The following ionisation energy, minimum direct gap and electron affinity of 8 films with (110) faces come from calculations I ran in SIESTA 5.4.2 with optB88-vdW.

| crystal | crystal structure | film | ionisation energy (eV) | minimum direct gap (eV) | electron affinity (eV) |
|---|---|---|---|---|---|
| CdTe(110) | – | 14 Å, Te at the surface | 5.2 | 1.1 | 4.078 |
| Cd3Te2S(110) | – | 14 Å, S at the surface | 5.3 | 0.8 | 4.488 |
| Si(110) | diamond | 3.8 Å, H-capped | 5.3 | 2.2 | 3.100 |
| Cd3Te2Se(110) | – | 14 Å, Se at the surface | 5.4 | 1.0 | 4.419 |
| SiC(110) | zinc blende | 6.2 Å, H-capped | 5.4 | 2.6 | 2.755 |
| CdSnP2(110) | I-42d | 4.2 Å | 5.6 | 1.3 | 4.362 |
| ZrSnS4(110) | Imma | 7.7 Å | 6.1 | 0.7 | 5.492 |
| LiCl(110) | rock salt | 3.6 Å | 7.0 | 5.4 | 1.607 |

The minimum direct gap ranges from 0.7 eV for ZrSnS4(110) to 5.4 eV for LiCl(110). I see a general tendency for the minimum direct gap to decrease as the electron affinity increases. The tendency does not hold for CdSnP2(110) and CdTe(110). Although CdSnP2(110) has the larger electron affinity, 4.362 eV compared with 4.078 eV, its minimum direct gap of 1.3 eV is larger than the 1.1 eV of CdTe(110).